Computed values of density and volume per atom for crystals of space group P4/nmm that contain oxygen

MACE 0.3.16 calculations with MACE-MPA-0+D3(BJ) provided the density and volume per atom of the 15 crystals of space group P4/nmm that contain oxygen in the table. The column of mean atomic mass depends only on the formula of each crystal, not on the calculations.

```
crystal,density (g/cm³),volume per atom (Å³),mean atomic mass (u)
Na2AlH4ClO4,2.071,11.8,15
NbPO5,3.881,12.5,29
Cd3SiO5,6.243,13.2,49
Na2ScH4ClO4,2.020,13.3,16
MgZnSn2O4,5.533,14.7,49
YCuSO,5.631,14.8,50
BaNaZrBiO6,6.212,14.9,56
CdSnO2,6.837,16.0,66
YCuSeO,6.375,16.1,62
LaCuSO,6.384,16.3,63
ZnSn2O3,5.712,17.0,58
LaCuSeO,7.023,17.6,74
SnPbO2,7.601,19.5,89
LuIO,8.046,21.9,106
LaBiSe2O,7.208,24.0,104
```

A larger volume per atom tends to accompany a higher mean atomic mass, though not in every case. ZnSn2O3 and CdSnO2 are one exception. ZnSn2O3 has the larger volume per atom of the two, 17.0 Å³ compared with 16.0 Å³, while its mean atomic mass, 58 u, is lower than that of CdSnO2, 66 u. Of the crystals listed, LaBiSe2O has the largest volume per atom (24.0 Å³) and Na2AlH4ClO4 the smallest (11.8 Å³). The mean volume per atom is 19.3 Å³ for the 3 crystals that contain lanthanum and 15.5 Å³ for the rest.